The density and mean nearest-neighbour distance given here for 15 crystals that contain germanium came from PET-OMat-S calculations run in UPET. The column of mean atomic mass was derived from the chemical formula alone and was not calculated.

<table>
<tr><th>crystal</th><th>structure</th><th>mean atomic mass (u)</th><th>density (g/cm³)</th><th>mean nearest-neighbour distance (Å)</th></tr>
<tr><td>Ir3Mo3SiGe2</td><td>P-6</td><td>115.32</td><td>12.74</td><td>2.4523</td></tr>
<tr><td>Pd4Ir4Si5Ge3</td><td>Pm</td><td>97.05</td><td>10.49</td><td>2.4473</td></tr>
<tr><td>W5Si9Ge</td><td>Fmm2</td><td>82.97</td><td>9.95</td><td>2.6128</td></tr>
<tr><td>Co2NiGe</td><td>Heusler</td><td>62.30</td><td>9.11</td><td>2.4527</td></tr>
<tr><td>Zr2WGe6</td><td>C222</td><td>89.12</td><td>8.55</td><td>2.6950</td></tr>
<tr><td>GePb2C</td><td>Cm</td><td>124.76</td><td>8.46</td><td>2.4340</td></tr>
<tr><td>Si3Ge2PbC2</td><td>R3m</td><td>57.59</td><td>5.65</td><td>2.1770</td></tr>
<tr><td>Ge4Te2SeS</td><td>Pmm2</td><td>82.09</td><td>5.37</td><td>2.7043</td></tr>
<tr><td>HfSi3Ge2N8</td><td>Pm</td><td>37.15</td><td>4.99</td><td>1.7880</td></tr>
<tr><td>SiGe7</td><td>Cmm2</td><td>67.06</td><td>4.76</td><td>2.4497</td></tr>
<tr><td>SiGe5</td><td>Imm2</td><td>65.21</td><td>4.66</td><td>2.4492</td></tr>
<tr><td>GeSiC2</td><td>R3m</td><td>31.18</td><td>4.58</td><td>1.9142</td></tr>
<tr><td>Si3Ge6C</td><td>Cm</td><td>53.20</td><td>4.41</td><td>2.2556</td></tr>
<tr><td>Si7Ge8Sn</td><td>P-4m2</td><td>56.02</td><td>4.08</td><td>2.4453</td></tr>
<tr><td>SiGeSnS6</td><td>Cc</td><td>45.75</td><td>2.94</td><td>2.2146</td></tr>
</table>

In most pairs of crystals, the one with the larger mean nearest-neighbour distance also had the higher mean atomic mass. Not every pair followed it. Co2NiGe had a larger mean nearest-neighbour distance than GePb2C (2.4527 Å against 2.4340 Å), but a mean atomic mass of 62.30 u, which was lower than the 124.76 u of GePb2C.